The band gap and ionisation energy of 16 films that contain oxygen are shown below. They were computed with GPAW at the revPBE level. The geometries come from an earlier relaxation with PBEsol.

| crystal | crystal structure | film | band gap (eV) | ionisation energy (eV) |
|---|---|---|---|---|
| SiO2(0001) | P3_221 | 9.1 Å | 3.895 | 8.229 |
| ZrO2(001) | P2_1/c | 10.4 Å | 3.650 | 6.872 |
| ZrHfO4(010) | Pmmn | 7.1 Å | 3.553 | 5.629 |
| Ga2O3(0001) | R-3c | 6.7 Å | 3.271 | 7.082 |
| YNbO4(010) | P2/c | 10.8 Å | 3.222 | 6.884 |
| SiGeN2O(001) | P2_1 | 4.8 Å | 2.642 | 6.226 |
| Li3Al2GaO6(100) | C2/m | 13.0 Å | 2.538 | 4.838 |
| YCuO2(11-20) | R-3m | 3.5 Å | 2.532 | 4.535 |
| Ba2SnO4(001) | I4/mmm | 19.9 Å | 2.468 | 3.586 |
| MgZnO2(11-20) | P3m1 | 9.8 Å | 2.160 | 5.623 |
| ZrSO(001) | P2_13 | 11.4 Å | 1.994 | 4.614 |
| HfO2(010) | P2_1/c | 7.7 Å | 1.814 | 3.503 |
| GaCuSO(11-20) | P3m1 | 3.5 Å | 1.605 | 5.320 |
| Cu2O(111) | Pn-3m | 4.9 Å | 0.810 | 4.983 |
| Zn2SeO(110) | – | 8 Å, O at the surface | 0.640 | 5.276 |
| Mg2Cd3O5(001) | – | 12 Å, Mg at the surface | 0.620 | 4.821 |

- SiO2(0001) has the highest ionisation energy in the table (8.229 eV). The lowest belongs to HfO2(010) (3.503 eV).
- The table shows a tendency. The higher the ionisation energy, the larger the band gap, in most cases.
- Zn2SeO(110) and Ba2SnO4(001) are an exception. Zn2SeO(110) has the higher ionisation energy (5.276 eV against 3.586 eV). Yet its band gap is smaller, at 0.640 eV against 2.468 eV.
- The ionisation energy of GaCuSO(11-20), 5.320 eV, is higher than the 4.535 eV of YCuO2(11-20). Even so, the band gap of GaCuSO(11-20) is smaller, at 1.605 eV compared with 2.532 eV for YCuO2(11-20). This is also an exception.
- A similar ionisation energy does not mean a similar band gap. Li3Al2GaO6(100) and Mg2Cd3O5(001) have an ionisation energy of 4.838 eV and 4.821 eV, but a band gap of 2.538 eV and 0.620 eV.